CP2K 2026.2 was used to compute the lattice parameter b, density and lattice parameter a of 6 crystals of space group Pm that contain tellurium with PBE+D4. The table collects the results. Unlike the other values, the mean atomic mass is fixed by the formula alone.

```
crystal       mean atomic mass (u)   b (Å)  density (g/cm³)  a (Å)
ZnCd3Te2Se2                    102  4.3912             5.60  7.195
Sb4TeSeS2I4                    105  4.1429             5.61  8.705
Cd10Te8SeS                     113  4.5568             5.63  7.874
Bi2Sb2Te3Se3                   128  4.2363             7.02  7.259
Cd3HgTe4                       131  4.6372             6.16  7.610
Bi2SbAsTe5Se                   133  4.2501             7.13  7.362
```

At the top for lattice parameter a stands Sb4TeSeS2I4, with 8.705 Å. At the bottom stands ZnCd3Te2Se2, with 7.195 Å. The lattice parameter b and the lattice parameter a show no clear link in this table.